### Calculated surface energy and mean nearest-neighbour distance of films that contain titanium

The following table holds the surface energy and mean nearest-neighbour distance of 9 films that contain titanium. All values come from calculations with SevenNet-0+D3(BJ) in SevenNet.

| crystal | crystal structure | film | surface energy (J/m²) | mean nearest-neighbour distance (Å) |
|---|---|---|---|---|
| Cs2TiBr2Cl4(110) | Imm2 | 12.0 Å | 0.14 | 2.68 |
| Ti2SO(010) | Imm2 | 9.2 Å | 1.93 | 2.13 |
| Sr2TiSnO6(100) | I4/m | 11.2 Å | 1.31 | 2.06 |
| Sr2ZrTiO6(100) | I4/m | 8.4 Å | 1.31 | 2.06 |
| SrTiO3(100) | I4/mcm | 11.1 Å | 1.31 | 2.00 |
| ZrTiO4(110) | C2/m | 7.3 Å | 0.80 | 1.91 |
| TiGeO4(010) | Cmmm | 12.9 Å | 1.03 | 1.88 |
| TiO2(100) | C2/m | 11.8 Å | 0.96 | 1.85 |
| TiSiO4(001) | P2/c | 8.9 Å | 1.46 | 1.78 |

Cs2TiBr2Cl4(110) has the largest mean nearest-neighbour distance in the table (2.68 Å), and TiSiO4(001) has the smallest mean nearest-neighbour distance (1.78 Å). For these crystals, knowing the surface energy tells us little about the mean nearest-neighbour distance.